# Band gap and effective hole mass in a set of crystals that contain strontium

This table holds calculated band gap and effective hole mass for 9 crystals that contain strontium. The method was PBEsol, run in SIESTA 5.4.2. Mean atomic mass comes from the chemical formula alone. No calculation was needed for it.

| crystal | band gap (eV) | mean atomic mass (u) | hole mass (mₑ) |
|---|---|---|---|
| BaSrHf2O6 (Amm2) | 2.8 | 67.8 | 0.856 |
| Ba2SrZr2SnO9 (Cmmm) | 3.6 | 53.8 | 1.154 |
| BaSrZrTiO6 (Pmm2) | 2.2 | 46.0 | 1.287 |
| SrZrO3 (I4/mcm) | 3.6 | 45.4 | 2.323 |
| CsSrH3 (cubic perovskite) | 2.6 | 44.7 | 0.762 |
| Ba2SrTi3O9 (Cm) | 2.0 | 43.3 | 1.161 |
| SrCaO2 (R-3m) | 3.2 | 39.9 | 0.802 |
| SrTiO3 (cubic perovskite) | 1.8 | 36.7 | 1.103 |
| SrZrAl2O6 (P4/mmm) | 1.7 | 32.9 | 0.770 |

Take the averages. The 3 crystals that contain titanium come to 2.0 eV in band gap, and the rest to 2.9 eV. Here band gap and mean atomic mass mostly rise together. A larger band gap usually comes with a higher mean atomic mass. SrCaO2 is an exception. Its band gap is larger than that of BaSrZrTiO6 (3.2 eV against 2.2 eV). Yet its mean atomic mass is lower: 39.9 u against 46.0 u. Likewise, compare SrZrO3 with BaSrHf2O6. With 3.6 eV, SrZrO3 has the larger band gap, while BaSrHf2O6 has 2.8 eV. Still, the mean atomic mass of SrZrO3 is lower: 45.4 u, whereas BaSrHf2O6 has 67.8 u. Measured band gaps are usually larger than those calculated with PBEsol.